**Calculated Fermi velocity, density of states near the Fermi level and formation energy for crystals that contain copper**

Below, Fermi velocity, density of states near the Fermi level and formation energy for 18 crystals that contain copper. All of it was calculated in VASP at the PBEsol level.

```
crystal	structure	mean Fermi velocity (×10⁵ m/s)	DOS within 0.2 eV of the Fermi level (states/eV per atom)	formation energy (eV/atom)
CoCuPt2	R3m	4.10	0.86	0.0112
In3Cu	I4/mmm	12.68	0.42	0.1755
AlCoCuRu	P4mm	2.59	1.18	-0.0756
InCuAu	half-Heusler	10.96	0.39	0.0178
Co3Cu	P4/mmm	2.83	1.11	0.0980
TiCu	WC type	2.93	1.07	0.1004
CuRu2	fluorite	3.58	1.43	1.0866
AlNiCu	half-Heusler	7.20	0.53	0.0401
CoNiCu2	Imm2	2.45	1.08	0.1100
In3Cu	Cu3Au type	12.75	0.45	0.1777
NiCuIr	P3m1	2.77	1.18	0.0746
TiCuRu2	P4/mmm	3.32	1.14	-0.1215
Cu2Au	I4/mmm	10.42	0.29	-0.0261
Li2CuBi	Heusler	7.42	0.34	-0.2025
CuPd2Bi	P-6m2	6.55	0.44	0.0346
ScZrCu2	P4/mmm	2.69	1.10	-0.1751
VCuTeSe	Pmm2	2.46	0.47	-0.1274
LiCuBi	half-Heusler	7.47	0.45	-0.0118
```

The density of states near the Fermi level spans from Cu2Au, at 0.29 states/eV per atom, to CuRu2, at 1.43 states/eV per atom. Fermi velocity and density of states near the Fermi level roughly move against each other: where the Fermi velocity is higher, the density of states near the Fermi level is mostly lower. Compare CuRu2 and VCuTeSe. The Fermi velocity of CuRu2 is higher (3.58 ×10⁵ m/s against 2.46 ×10⁵ m/s), but its density of states near the Fermi level is higher (1.43 states/eV per atom against 0.47 states/eV per atom).